For each of 8 films with (11-20) faces, the maximum atomic spin moment and density of states near the Fermi level were calculated using PBE as implemented in CP2K, and the results are collected in the following table. The atomic positions and cell parameters used were those obtained from a previous PBEsol relaxation.

```
crystal          crystal structure   film  max. spin moment of an atom (μB)  DOS within 0.2 eV of the Fermi level (states/eV per atom)
CrSb(11-20)              NiAs type  5.9 Å                             3.884                                                        0.5
TiCrSb2(11-20)               P-3m1  8.1 Å                             3.846                                                        0.6
SrMn2As2(11-20)              P-3m1  7.9 Å                             3.454                                                        0.7
FePt(11-20)                   R-3m  5.4 Å                             3.222                                                        0.9
CoNiCu(11-20)                 P3m1  6.2 Å                             2.006                                                        1.0
Co3Ge2(11-20)                P-6m2  3.9 Å                             1.291                                                        1.3
NiCu(11-20)                WC type  6.2 Å                             0.636                                                        1.0
HfTiN2(11-20)                P-6m2  7.4 Å                             0.000                                                        0.7
```

Across the table, the maximum atomic spin moment is largest for CrSb(11-20) (3.884 μB) and smallest for HfTiN2(11-20) (0.000 μB). On the whole, the density of states near the Fermi level tends to be lower where the maximum atomic spin moment is larger. The trend does not hold for CoNiCu(11-20) and HfTiN2(11-20). The maximum atomic spin moment is larger for CoNiCu(11-20) (2.006 μB) than for HfTiN2(11-20) (0.000 μB), but the density of states near the Fermi level of CoNiCu(11-20), 1.0 states/eV per atom, is higher than the 0.7 states/eV per atom of HfTiN2(11-20).